I ran PBE+D3(BJ) calculations in VASP for 8 sheets that contain selenium. The table gives their mean nearest-neighbour distance, layer spacing and energy above the bulk.

```
crystal          form  mean nearest-neighbour distance (Å)  layer spacing (Å)  energy above the bulk (J/m²)
ZrMoSe4      2 layers                                 2.58              6.239                         0.575
V2Mo2Te5Se3  2 layers                                 2.62             12.701                         0.725
Zr2TeSeS2    2 layers                                 2.63              6.144                         0.444
SnTeSe       4 layers                                 2.84              5.977                         0.505
PtSe2        3 layers                                 2.52              4.904                         0.721
Mg2SiSe6S    3 layers                                 2.33              6.607                         0.370
TiMoSe4      4 layers                                 2.53              6.257                         0.589
Pt4SeS7      3 layers                                 2.40              4.778                         0.628
```

- For energy above the bulk, V2Mo2Te5Se3 is at the top with 0.725 J/m². Mg2SiSe6S is at the bottom with 0.370 J/m².
- There is no clear link between layer spacing and energy above the bulk among these crystals.
- With 6.144 Å and 6.257 Å, Zr2TeSeS2 and TiMoSe4 are close in layer spacing. In energy above the bulk they are not, at 0.444 J/m² against 0.589 J/m².
- The mean energy above the bulk is 0.481 J/m² for the 3 crystals that contain sulfur. It is 0.623 J/m² for all others.